# Densities of crystals of space group P-4m2 that contain nitrogen

For 13 crystals of space group P-4m2 that contain nitrogen, the table gives the densities as calculated in VASP at the PBE level. The mean atomic mass is not a calculated result. It follows directly from the formula.

```
crystal     density (g/cm³)  mean atomic mass (u)
GaIn3Sb2N2            6.028                  85.7
Sc2NF3                3.826                  26.8
Ga4P3N                4.379                  48.2
Si2N                  2.875                  23.4
CdSiN2                5.791                  42.1
Zn2SnN2               5.904                  55.5
GaAlN2                4.627                  31.2
Na3LaN2               3.324                  39.3
Al2BiN                5.985                  69.2
MgSn2N2               5.273                  57.9
Be2GeN2               3.567                  23.7
Si2GeN                3.855                  35.7
CaZr2N2               4.123                  50.1
```

GaIn3Sb2N2 has the highest density in the table, 6.028 g/cm³, and Si2N has the lowest density, 2.875 g/cm³. Crystals with a higher density mostly have a higher mean atomic mass as well.

Sc2NF3 and Na3LaN2 run counter to this tendency. The density of Sc2NF3 (3.826 g/cm³) exceeds that of Na3LaN2 (3.324 g/cm³), whereas the mean atomic mass of Sc2NF3 (26.8 u) is lower than that of Na3LaN2 (39.3 u). Although its atoms are heavier, Na3LaN2 is the less dense of the two. Its atoms take up more room, 19.64 Å³ per atom against 11.64 Å³ for Sc2NF3. The same happens with CdSiN2 and CaZr2N2: CdSiN2 has the higher density, 5.791 g/cm³ versus 4.123 g/cm³, while its mean atomic mass, 42.1 u, is lower than that of CaZr2N2, 50.1 u. Density is mean atomic mass over volume per atom. The atoms of CaZr2N2 are heavier than those of CdSiN2, but the volume per atom of 20.18 Å³ against 12.08 Å³ is larger by more, so CaZr2N2 is less dense.